### Computed ionisation energy, minimum direct gap and electron affinity of films that contain yttrium

Using SIESTA with PBE, we calculated the ionisation energy, minimum direct gap and electron affinity of 17 films that contain yttrium. Here are the numbers. For the structures, we relied on a prior relaxation with PBEsol.

```
crystal          crystal structure                    film  ionisation energy (eV)  minimum direct gap (eV)  electron affinity (eV)
YSc2In3N6(100)                   –  10 Å, Y at the surface                   3.224                      0.3                     2.9
YSc2In2N5(010)                Immm                   9.3 Å                   3.632                      1.4                     2.2
YZnPO(11-20)                  R-3m                   5.8 Å                   4.037                      1.3                     2.8
YTaO4(010)                    P2/c                  16.3 Å                   7.407                      4.2                     3.3
YSc2InN4(100)                I-4m2                   6.9 Å                   3.441                      0.9                     2.5
LaYO3(11-20)                 P-3m1                   5.7 Å                   3.565                      2.9                     0.8
Y2O3(0001)                    R-3c                  12.4 Å                   3.231                      2.9                     0.4
YAl2InN4(11-20)                R3m                   6.3 Å                   4.076                      0.6                     3.5
Y2ScInN4(010)                 C2/m                   5.0 Å                   2.978                      0.3                     2.8
YTlBr4(010)                   Cmmm                  10.5 Å                   6.547                      3.1                     3.5
YAlInN3(11-20)                P3m1                   8.1 Å                   3.654                      1.0                     2.8
YSc4N5(100)                   C2/m                  18.6 Å                   3.501                      0.3                     3.2
YSc2N3(110)                 I4/mmm                   4.6 Å                   2.663                      0.3                     2.3
YNbO4(010)                    P2/c                  10.8 Å                   6.764                      3.3                     3.6
YScN2(010)                    C2/m                   8.3 Å                   2.471                      0.3                     2.2
La3YO6(010)                     Cm                   3.9 Å                   3.997                      3.5                     0.7
YScAlN3(11-20)                P3m1                   9.5 Å                   2.912                      1.4                     2.0
```

As a rule of thumb for this table, the higher the ionisation energy, the larger the minimum direct gap, although the trend is not strict. The trend does not hold for YAl2InN4(11-20) and Y2O3(0001). The ionisation energy is 4.076 eV for YAl2InN4(11-20) and 3.231 eV for Y2O3(0001), while the minimum direct gap is 0.6 eV for YAl2InN4(11-20), which is smaller than the 2.9 eV of Y2O3(0001).

A good pair to compare is YSc2In3N6(100) and Y2O3(0001). Their ionisation energies are close, at 3.224 eV and 3.231 eV, while their minimum direct gaps are well apart, at 0.3 eV and 2.9 eV. On average, the minimum direct gap is 0.7 eV for the 10 crystals that contain nitrogen and 3.0 eV for all others.